For 8 crystals of space group R-3 that contain selenium, the formation energy and lattice parameter a were calculated with PBEsol, using Quantum ESPRESSO 7.5, and the results are collected in the table. Mean atomic masses were worked out from the formulas and do not depend on the method of calculation.

```
crystal	formation energy (eV/atom)	mean atomic mass (u)	a (Å)
CoNiSe3	-0.3096	70.9	6.0315
Mg6TeSeO12	-2.0695	27.2	8.4911
MgSiSe3	-0.6378	57.9	6.3729
Ba2Hf7Se16	-1.3769	111.5	8.2171
Al3GaSe6	-0.6959	62.4	6.3457
AlGaSe3	-0.6159	66.7	6.4302
MgGeSe3	-0.5160	66.8	6.5444
Li2NbBiSe6	-0.5033	79.0	6.3064
```

The lattice parameter a and the formation energy move mostly in opposite directions: a larger lattice parameter a usually goes with a lower formation energy. The tendency does not hold for MgGeSe3 compared with Al3GaSe6. With 6.5444 Å its lattice parameter a is larger than the 6.3457 Å of Al3GaSe6, while its formation energy of -0.5160 eV/atom is higher than -0.6959 eV/atom.